Crystals that contain silicon compared by formation energy, mean nearest-neighbour distance and density

The table lists the formation energy, mean nearest-neighbour distance and density of 13 crystals that contain silicon, calculated with PBEsol in SIESTA. The mean atomic masses are determined by the formulas, not by the calculations.

```
crystal             formation energy (eV/atom)  mean nearest-neighbour distance (Å)  mean atomic mass (u)  density (g/cm³)
MgSiN2 (I-42d)                         −1.4036                                1.848                    20            3.107
Na2CaSiO4 (I-42m)                      −2.5252                                1.897                    22            2.945
Sc2Si2O7 (C2/m)                        −3.2755                                1.719                    23            3.407
Mg3Si2GeP6 (P31m)                      −0.1627                                2.306                    32            2.434
SiGe3C2 (P6_3/mmc)                      0.8883                                2.239                    45            5.731
Ni7PdSi8 (Cm)                          −0.5676                                2.287                    46            6.299
Co4Si3Ge (R3)                          −0.5980                                2.319                    49            7.431
Ni7PtSi8 (Cm)                          −0.5922                                2.287                    52            7.023
Si5Pb (P3m1)                            0.2392                                2.406                    58            4.169
Mo2SiC (P-6m2)                         −0.1693                                2.282                    58            7.814
Si2Ge2Sn (Cm)                           0.0674                                2.440                    64            4.418
ZrSiGe2 (Cm)                           −0.1846                                2.563                    66            5.561
TaSiC (P3_212)                          0.3291                                2.332                    74           10.348
```

In most of the table, where the mean nearest-neighbour distance is larger, the mean atomic mass is higher as well. The tendency does not hold for Mg3Si2GeP6 and Mo2SiC. The mean nearest-neighbour distance of Mg3Si2GeP6, 2.306 Å, is larger than that of Mo2SiC, 2.282 Å, but its mean atomic mass, 32 u, is lower than the 58 u of Mo2SiC. Another exception is Si2Ge2Sn. Its mean nearest-neighbour distance of 2.440 Å is larger than the 2.332 Å of TaSiC, yet its mean atomic mass, 64 u, is lower than that of TaSiC (74 u). The mean nearest-neighbour distance ranges from 1.719 Å for Sc2Si2O7 to 2.563 Å for ZrSiGe2. Mg3Si2GeP6 and TaSiC have nearly the same mean nearest-neighbour distance (2.306 Å and 2.332 Å) but clearly different mean atomic masses (32 u and 74 u).